**Computed values for crystals that contain zinc: band gaps**

The following data cover 10 crystals that contain zinc. Their band gaps were calculated with optB88-vdW, using SIESTA. Before these calculations, the crystal structures were relaxed with PBEsol. The mean atomic mass requires no calculation, being determined by the formula.

| crystal | band gap (eV) | mean atomic mass (u) |
|---|---|---|
| MgZnHg3Te5 (Imm2) | 0.280 | 132.9 |
| ZnSnSb2 (I-42d) | 0.000 | 106.9 |
| La2ZnSi2Pb (Imm2) | 0.000 | 101.1 |
| ZnPd (P4/mmm) | 0.000 | 85.9 |
| Zn3HgSeS3 (P3m1) | 0.998 | 71.5 |
| Mn2ZnNi4Si (R-3m) | 0.000 | 54.8 |
| ZnSiN2 (R3m) | 0.911 | 30.4 |
| Mg5Zn2O7 (R-3m) | 3.427 | 26.0 |
| MgZnSi2O6 (Cm) | 3.768 | 24.2 |
| MgZnAl4O8 (F-43m) | 4.713 | 23.3 |

The 3 crystals that contain oxygen have a mean band gap of 3.969 eV, against 0.313 eV for the rest. On the whole, a larger band gap goes with a lower mean atomic mass. The tendency does not hold for MgZnHg3Te5 and ZnPd. Here the crystal with the larger band gap, MgZnHg3Te5 (0.280 eV against 0.000 eV), has the higher mean atomic mass (132.9 u against 85.9 u).